### The distance to the site's neighbours and maximum gap near the Fermi level of point defects in crystals that contain germanium compared

The table below lists the distance to the site's neighbours and maximum gap near the Fermi level of 6 point defects in crystals that contain germanium, all calculated with LDA in the unnamed code.

| crystal | crystal structure | defect | mean distance to neighbours (Å) | max. gap near the Fermi level (eV) |
|---|---|---|---|---|
| Si7Ge3 | Cm | P-doped, cell of 30 atoms | 2.326 | 0.5 |
| ZrGeO4 | F222 | 12.5% P, +1.5% biaxial strain in the (110) plane | 2.473 | 0.6 |
| Si3Ge3N8 | Imm2 | Al-doped, cell of 28 atoms | 1.861 | 2.1 |
| SiGe3 | C2/m | P-doped, cell of 48 atoms | 2.382 | 0.3 |
| GeSnSb4Te8 | – | 25% Pb, sheet | 3.153 | 0.4 |
| ZrSiGe2O8 | C2/m | Bi-doped, cell of 48 atoms | 2.149 | 1.3 |

The distance to the site's neighbours ranges from 1.861 Å for Al-doped Si3Ge3N8 up to 3.153 Å for GeSnSb4Te8 with 25% Pb. As a rule, though not without exceptions, a larger distance to the site's neighbours goes together with a smaller maximum gap near the Fermi level in this table. ZrGeO4 with 12.5% P and P-doped Si7Ge3 go against this tendency. ZrGeO4 with 12.5% P has the larger distance to the site's neighbours (2.473 Å against 2.326 Å), yet its maximum gap near the Fermi level is larger: 0.6 eV against 0.5 eV.